I ran PBEsol calculations in VASP for 12 crystals that contain zinc and collected their Debye temperature, shear modulus, longitudinal speed of sound and formation energy in the table below. Some of these crystals exist only on paper, and calculations of this kind cannot show which of them can be made.

| crystal | structure | elastic Debye temperature (K) | shear modulus (GPa) | longitudinal speed of sound (km/s) | formation energy (eV/atom) |
|---|---|---|---|---|---|
| CaHfZnIr | F-43m | 229 | 35.1 | 3.9 | −0.3136 |
| Sc2ZnCd | Heusler | 327 | 39.9 | 4.9 | −0.3315 |
| Li2ZnGe | F-43m | 426 | 44.0 | 5.0 | −0.3448 |
| ZnWS4 | P2/c | 218 | 16.6 | 3.1 | −0.3896 |
| Zn3TeS2 | P3m1 | 293 | 29.7 | 4.6 | −0.6070 |
| Zn2SeS | P3m1 | 305 | 31.0 | 4.8 | −0.7248 |
| Mg3Zn2Se5 | Immm | 334 | 37.6 | 4.9 | −0.9059 |
| Mg5ZnSe6 | Cmmm | 377 | 44.1 | 5.2 | −1.1138 |
| Mg2Zn3CdO6 | P31m | 392 | 36.9 | 5.9 | −1.8155 |
| ZnSiO3 | R3c | 831 | 145.8 | 8.9 | −2.1807 |
| Mg4ZnCdO6 | P-3m1 | 640 | 89.0 | 7.4 | −2.2666 |
| MgHfZnSnO6 | R3 | 511 | 84.4 | 6.4 | −2.4640 |

I get the highest formation energy for CaHfZnIr, at −0.3136 eV/atom, and the lowest formation energy for MgHfZnSnO6, at −2.4640 eV/atom. On the whole, the longitudinal speed of sound is lower where the formation energy is higher. I note Li2ZnGe against Zn2SeS as an exception: the formation energy is −0.3448 eV/atom vs. −0.7248 eV/atom, so the formation energy of Li2ZnGe is higher, while its longitudinal speed of sound, 5.0 km/s, is higher than the 4.8 km/s I get for Zn2SeS. I see the same break in the pattern for Sc2ZnCd compared with Zn3TeS2. Sc2ZnCd has a higher formation energy, −0.3315 eV/atom to −0.6070 eV/atom, while its longitudinal speed of sound (4.9 km/s) is higher than that of Zn3TeS2 (4.6 km/s). I split the table: the 4 crystals that contain oxygen average −2.1817 eV/atom in formation energy, the remaining ones −0.5914 eV/atom.